### Calculated electron affinity, mean nearest-neighbour distance and band gap of films that contain silver

Using GPAW with PBEsol, we computed electron affinity, mean nearest-neighbour distance and band gap for 6 films that contain silver. The values follow.

```
crystal         crystal structure                     film  electron affinity (eV)  mean nearest-neighbour distance (Å)  band gap (eV)
Na3Ag2Cl5(001)                  –  14 Å, Ag at the surface                    4.21                                 2.72            1.6
GaAgSe2(110)                I-42d                    8.4 Å                    4.29                                 2.43            1.4
AgCl(001)               rock salt                   13.6 Å                    4.51                                 2.70            0.8
BaAgAs(11-20)            P6_3/mmc                    4.6 Å                    2.63                                 2.76            0.8
YAgTe2(100)               P-42_1m                   17.3 Å                    4.62                                 2.83            0.6
LiAgCl2(001)                    –  11 Å, Li at the surface                    3.32                                 2.54            1.9
```

Crystals whose band gap is larger tend to have a smaller mean nearest-neighbour distance. An exception: Na3Ag2Cl5(001) has the larger band gap (1.6 eV against 1.4 eV for GaAgSe2(110)) but a larger mean nearest-neighbour distance (2.72 Å against 2.43 Å). Of all entries, LiAgCl2(001) has the largest band gap, at 1.9 eV, and YAgTe2(100) the smallest, at 0.6 eV.